### Table of effective hole mass and band gap: crystals of four elements

This table covers 7 crystals of four elements. Their effective hole mass and band gap come from optB88-vdW calculations run in SIESTA. The geometries used here were relaxed with PBEsol in an earlier step. No calculation enters the mean atomic mass, which the formula alone fixes.

| crystal | structure | hole mass (mₑ) | mean atomic mass (u) | band gap (eV) |
|---|---|---|---|---|
| AlGa4As4P | R3m | 0.13 | 63.7 | 0.9 |
| ZrTi2Pb3O9 | P4mm | 0.52 | 63.5 | 1.7 |
| MgZn3Se2S2 | P3m1 | 0.44 | 55.3 | 1.8 |
| HfSiSn2O8 | P2/m | 1.91 | 47.7 | 2.0 |
| La2ZnSiO6 | P4/mmm | 0.70 | 46.7 | 1.0 |
| Zr2HfTiO8 | I-42m | 1.58 | 44.7 | 3.4 |
| GaBPN | P3m1 | 0.41 | 31.4 | 0.6 |

Zr2HfTiO8 has the largest band gap, 3.4 eV, while GaBPN has the smallest, 0.6 eV. In most pairs, the crystal with the larger effective hole mass also has the larger band gap. La2ZnSiO6 and MgZn3Se2S2 run against this tendency: La2ZnSiO6 has the larger effective hole mass (0.70 mₑ against 0.44 mₑ), yet its band gap is smaller, 1.0 eV against 1.8 eV. The 4 crystals that contain oxygen have a mean band gap of 2.0 eV, the others one of 1.1 eV.